**Calculated maximum gap near the Fermi level and maximum atomic spin moment of point defects in crystals that contain sulfur**

11 point defects in crystals that contain sulfur are listed below with their maximum gap near the Fermi level and maximum atomic spin moment. All values were calculated with r2SCAN+D3(BJ)-ATM in the unnamed code.

| crystal | crystal structure | defect | max. gap near the Fermi level (eV) | max. spin moment of an atom (μB) |
|---|---|---|---|---|
| HfSF2 | P4/mmm | F vacancy, cell of 31 atoms | 1.0 | 0.07 |
| CsCSN | Pnma | 25% Sb | 2.3 | 0.10 |
| SiS2 | P2_1/c | Ga-doped, cell of 36 atoms | 3.3 | 0.12 |
| GaInSeS | P3m1 | In vacancy (next to 1 Ga and 3 S), cell of 31 atoms | 0.9 | 0.15 |
| Sb6Te4Se4S | – | 16.7% Si, sheet | 0.3 | 0.16 |
| Cu2AgPS4 | Pmn2_1 | Br-doped, cell of 32 atoms | 0.8 | 0.19 |
| BeS | zinc blende | Be vacancy, cell of 53 atoms | 3.1 | 0.20 |
| BiAs2S4 | P1 | Te-doped, cell of 28 atoms | 0.7 | 0.25 |
| Mg2AlAgS4 | I-42m | Cu-doped, cell of 40 atoms | 2.6 | 0.38 |
| Be4CdSe2S3 | R3m | Be-on-S antisite (site 1 of 3), cell of 40 atoms | 0.7 | 0.39 |
| ZnS | wurtzite | Nb-doped, cell of 36 atoms | 1.5 | 1.69 |

In this set, the maximum gap near the Fermi level is no guide to the maximum atomic spin moment. Sb6Te4Se4S with 16.7% Si sits at the bottom in maximum gap near the Fermi level with 0.3 eV. Ga-doped SiS2 sits at the top with 3.3 eV.